All values in the table come from r2SCAN+D3(BJ) calculations in GPAW 26.7.0, and they cover the minimum direct gap and lattice parameter a of 14 crystals of space group Pm.

| crystal | minimum direct gap (eV) | a (Å) |
|---|---|---|
| W4Se3S5 | 1.5 | 5.5650 |
| Hf2TeSeS2 | 0.4 | 6.2588 |
| Hf2Se3S | 1.1 | 6.1153 |
| GaIn3Te4 | 0.6 | 7.3534 |
| AlGaIn2N4 | 1.1 | 5.4662 |
| Ga2In6Te3Se5 | 0.6 | 7.0369 |
| GaIn3TeSe3 | 0.7 | 6.9551 |
| GaIn3S4 | 1.3 | 6.5764 |
| Al8Te3Se3S2 | 1.3 | 6.6156 |
| In8Te3Se3S2 | 0.7 | 7.0617 |
| WTeSe | 1.1 | 5.8933 |
| MgSnO2 | 1.9 | 4.9567 |
| Ga8Te3Se3S2 | 1.1 | 6.6323 |
| Ga4Te3Se | 0.9 | 6.9045 |

There is a tendency for a larger lattice parameter a to come with a smaller minimum direct gap. Ga4Te3Se and Hf2TeSeS2 go the other way. The lattice parameter a is 6.9045 Å for Ga4Te3Se and 6.2588 Å for Hf2TeSeS2, so larger for Ga4Te3Se, but the minimum direct gap of Ga4Te3Se is larger, 0.9 eV against 0.4 eV. Another case is GaIn3S4, which has a larger lattice parameter a than AlGaIn2N4 (6.5764 Å vs. 5.4662 Å) and still ends up with a larger minimum direct gap: 1.3 eV, compared with 1.1 eV for AlGaIn2N4. GaIn3Te4 has the largest lattice parameter a in the table, at 7.3534 Å, and MgSnO2 the smallest, at 4.9567 Å. Down the group, the lattice parameter a increases step by step: Al8Te3Se3S2 6.6156 Å, Ga8Te3Se3S2 6.6323 Å, In8Te3Se3S2 7.0617 Å. The 9 crystals that contain tellurium have a mean lattice parameter a of 6.7457 Å, and the others one of 5.7359 Å.